# Work function and density of states near the Fermi level calculated for sheets that contain sulfur

Using SIESTA, the work function and density of states near the Fermi level were calculated at the vdW-DF-C09 level for 8 sheets that contain sulfur, and the values are summarised in the following table. The geometries were taken from earlier relaxations performed with PBE+D3(BJ).

```
crystal             form  work function (eV)  DOS within 0.2 eV of the Fermi level (states/eV per atom)
Ta2PdSe4S2      2 layers               5.434                                                        0.2
Nb2CS2      single layer               5.534                                                        0.3
ZrVSe2S2        2 layers               5.643                                                        0.5
ScNbSe2S2       2 layers               5.838                                                        0.2
NbWSeS3         2 layers               5.958                                                        0.6
NbWMoS6         2 layers               6.028                                                        0.4
NbMoS4      single layer               6.152                                                        0.5
NbS2            2 layers               6.183                                                        0.9
```

A higher density of states near the Fermi level is, on the whole, accompanied by a larger work function. This tendency is not without exceptions. Nb2CS2 has a higher density of states near the Fermi level than ScNbSe2S2 (0.3 states/eV per atom against 0.2 states/eV per atom), yet its work function is smaller (5.534 eV against 5.838 eV).